Below are 6 crystals that contain palladium with their mean nearest-neighbour distance, bulk modulus and Young's modulus, all computed with PW91 using SIESTA 5.4.2.

```
crystal             mean nearest-neighbour distance (Å)  bulk modulus (GPa)  Young's modulus (GPa)
PdIr (P4/mmm)                                     2.747               255.6                  278.6
Cu3Pd (Cu3Au type)                                2.622               159.9                  134.3
CuPd (CsCl type)                                  2.611               154.8                  115.2
PdSi (NiAs type)                                  2.524               140.2                   73.8
PdSi (CsCl type)                                  2.670               136.5                   58.0
LuZnAlPd (F-43m)                                  2.826               107.7                   77.2
```

Crystals with a higher Young's modulus tend to have a higher bulk modulus. The tendency fails for LuZnAlPd compared with PdSi (NiAs type). Its Young's modulus is higher (77.2 GPa against 73.8 GPa), but its bulk modulus is lower (107.7 GPa against 140.2 GPa). The highest Young's modulus belongs to PdIr, at 278.6 GPa, and the lowest Young's modulus to PdSi (CsCl type), at 58.0 GPa.